**Calculated density of states near the Fermi level, net spin moment per atom and degree of spin polarisation near the Fermi level of crystals that contain vanadium**

Calculated values (AM05, VASP) of the density of states near the Fermi level, net spin moment per atom and degree of spin polarisation near the Fermi level for 7 crystals that contain vanadium follow. All calculations use structures relaxed earlier with PBE.

| crystal | structure | DOS within 0.2 eV of the Fermi level (states/eV per atom) | net moment per atom (μB) | degree of spin polarisation (%) |
|---|---|---|---|---|
| TiVO4 | Cmmm | 0.489 | 0.17 | 98 |
| ZrTi3VN5 | I4mm | 0.527 | 0.04 | 8 |
| VMnP | P4/nmm | 0.818 | 0.34 | 28 |
| V3Ge4Pb | Amm2 | 0.836 | 0.13 | 16 |
| NbVC2 | P-6m2 | 0.888 | 0.12 | 0 |
| V2CuAuTe4 | P-6m2 | 0.937 | 0.52 | 92 |
| V6GaSi | Pm-3 | 1.621 | 0.15 | 10 |

Net spin moment per atom and degree of spin polarisation near the Fermi level tend to rise together in this table. VMnP and TiVO4 do not fit. The net spin moment per atom is larger for VMnP (0.34 μB against 0.17 μB), while the degree of spin polarisation near the Fermi level of VMnP is lower (28 % against 98 %).